## Density and lattice parameter a for a set of crystals with the cubic Laves structure that contain tungsten

Calculated values of the density and lattice parameter a follow for 9 crystals with the cubic Laves structure that contain tungsten. The method is PBE, and the program is VASP 6.6.1.

| crystal | density (g/cm³) | a (Å) |
|---|---|---|
| WSi2 | 10.0 | 6.83 |
| Zn2W | 12.4 | 6.95 |
| Os2W | 20.1 | 7.20 |
| W2C | 13.0 | 7.30 |
| PtW2 | 18.6 | 7.38 |
| W2Si | 12.9 | 7.41 |
| ZnW2 | 13.7 | 7.49 |
| W2Cl | 11.9 | 7.67 |
| BaW2 | 12.4 | 8.16 |

Highest value of lattice parameter a: BaW2, 8.16 Å. Lowest value: WSi2, 6.83 Å. The lattice parameter a does not follow the density in any evident way in this table.

PBE tends to overestimate volumes slightly and therefore to underestimate densities slightly.